# Results for films that contain nickel: work function and density of states near the Fermi level

Using SIESTA 5.4.2 at the BLYP level, we calculated the work function and density of states near the Fermi level of 9 films that contain nickel. The table summarizes the results. The structures used here were obtained from an earlier relaxation with PBE.

\begin{tabular}{lrrrr}
\hline
crystal & crystal structure & film & work function (eV) & DOS within 0.2 eV of the Fermi level (states/eV per atom) \\
\hline
Al2NiCu(010) & Cm & 5.8 Å & 3.543 & 0.47 \\
Ni2PdPt(100) & – & 9 Å, Pd at the surface & 4.623 & 1.53 \\
FeNi3(111) & Cu3Au type & 8.2 Å & 4.521 & 0.83 \\
Al3NiCuIr(110) & P4mm & 6.3 Å & 4.220 & 0.54 \\
TiNiSiGe(100) & Pmn2\_1 & 7.7 Å & 3.805 & 0.56 \\
NiRu(101) & P4/mmm & 4.2 Å & 4.526 & 1.43 \\
Co2NiSi6(100) & Immm & 5.7 Å & 4.371 & 0.50 \\
Ni2Pd(100) & Immm & 6.6 Å & 3.930 & 1.87 \\
ZnAl2Ni(100) & P2\_1/m & 12.4 Å & 3.397 & 0.37 \\
\hline
\end{tabular}

Crystals with a larger work function tend to have a higher density of states near the Fermi level as well. The trend does not hold for FeNi3(111) and Ni2Pd(100). Although the work function of FeNi3(111) is larger (4.521 eV versus 3.930 eV), its density of states near the Fermi level, 0.83 states/eV per atom, is lower than that of Ni2Pd(100), 1.87 states/eV per atom. With 1.87 states/eV per atom, Ni2Pd(100) shows the highest density of states near the Fermi level. ZnAl2Ni(100) shows the lowest, with 0.37 states/eV per atom. Crystals that contain aluminium, 3 in number, average 0.46 states/eV per atom in density of states near the Fermi level, while the rest average 1.12 states/eV per atom.